For 11 crystals of space group Pnma, the formation energy and band gap were calculated with r2SCAN using GPAW, and the results are collected below. The mean atomic mass was obtained from the formula of each crystal, not calculated.

\begin{tabular}{lrrr}
\hline
crystal & formation energy (eV/atom) & band gap (eV) & mean atomic mass (u) \\
\hline
HfO2 & -3.69 & 3.95 & 70 \\
ZrO2 & -3.56 & 4.86 & 41 \\
TiO2 & -3.23 & 3.56 & 27 \\
PbZrO3 & -2.71 & 3.12 & 69 \\
KTaO3 & -2.64 & 2.25 & 54 \\
CsKPO3F & -2.55 & 5.50 & 39 \\
RhGe & -0.57 & 0.00 & 88 \\
PdSn & -0.51 & 0.00 & 113 \\
NiSi & -0.47 & 0.00 & 43 \\
GaAu & -0.24 & 0.00 & 133 \\
Ni3B & -0.23 & 0.00 & 47 \\
\hline
\end{tabular}

Values of formation energy range from -3.69 eV/atom for HfO2 to -0.23 eV/atom for Ni3B. The formation energy is usually lower where the band gap is larger. Compared with TiO2, CsKPO3F has a larger band gap (5.50 eV versus 3.56 eV) and yet a higher formation energy (-2.55 eV/atom versus -3.23 eV/atom). The formation energy decreases steadily down the group: TiO2 -3.23 eV/atom, ZrO2 -3.56 eV/atom, HfO2 -3.69 eV/atom. For the 6 crystals that contain oxygen, the mean formation energy comes to -3.06 eV/atom. The other crystals average -0.40 eV/atom.